Overview of bulk modulus, transverse speed of sound and mean nearest-neighbour distance in crystals that contain tellurium

The values below are bulk modulus, transverse speed of sound and mean nearest-neighbour distance of 10 crystals that contain tellurium, computed with PET-MAD-S 1.6 as implemented in UPET.

```
crystal	bulk modulus (GPa)	transverse speed of sound (km/s)	mean nearest-neighbour distance (Å)
AlGaCu2Te4 (Pc)	52	2.05	2.591
Cd4TeS3 (P3m1)	53	1.75	2.577
RbTlTe (Pnma)	13	0.99	3.345
Na2Bi2TeS3 (Cm)	35	2.01	2.863
Cd3PtTeSe3 (P4/mmm)	74	1.83	2.816
NbRe3Te4S4 (R3m)	63	1.79	2.495
Sn2Pb2Te3Se (C2/m)	40	1.73	3.136
Zn8Te3Se2S3 (Pm)	59	2.38	2.433
Mg2Cd2Te3Se (R3m)	38	1.68	2.729
Zn3Te2S (Cm)	54	2.22	2.464
```

Where the mean nearest-neighbour distance is larger, the transverse speed of sound is usually lower. Against this tendency, Na2Bi2TeS3 combines a larger mean nearest-neighbour distance than Cd4TeS3 (2.863 Å against 2.577 Å) with a transverse speed of sound that is higher (2.01 km/s against 1.75 km/s). AlGaCu2Te4 and NbRe3Te4S4 also break the tendency: AlGaCu2Te4 has the larger mean nearest-neighbour distance, 2.591 Å compared with 2.495 Å, while its transverse speed of sound of 2.05 km/s is higher than the 1.79 km/s of NbRe3Te4S4. The mean nearest-neighbour distance ranges from 2.433 Å for Zn8Te3Se2S3 to 3.345 Å for RbTlTe.